On the band gaps of crystals with the wurtzite structure

This table collects calculated values of band gaps for 15 crystals with the wurtzite structure. The calculations used r2SCAN as implemented in VASP. Before these calculations, the structures were relaxed with PBEsol. The formula alone fixes the mean atomic mass listed in the table.

| crystal | mean atomic mass (u) | band gap (eV) |
|---|---|---|
| GeSn | 96 | 0.00 |
| AlSb | 74 | 1.39 |
| InBi | 162 | 0.00 |
| SiSn | 73 | 0.45 |
| GaN | 42 | 2.35 |
| ZnS | 49 | 2.89 |
| GaSb | 96 | 0.41 |
| BP | 21 | 1.17 |
| InAs | 95 | 0.18 |
| AlP | 29 | 2.30 |
| GaP | 50 | 1.75 |
| CdSe | 96 | 1.16 |
| MoN | 55 | 0.00 |
| HgSe | 140 | 0.00 |
| SiGe | 50 | 0.67 |

Down the group, the band gap follows no single direction: BP 1.17 eV, AlP 2.30 eV, GaP 1.75 eV. The band gap and the mean atomic mass broadly run in opposite directions.

The tendency does not hold for CdSe and MoN. Although the band gap is larger for CdSe, at 1.16 eV compared with 0.00 eV, its mean atomic mass of 96 u is higher than the 55 u of MoN. With a band gap of 1.17 eV, BP is close to CdSe at 1.16 eV. Its mean atomic mass of 21 u, however, lies well apart from the 96 u of CdSe.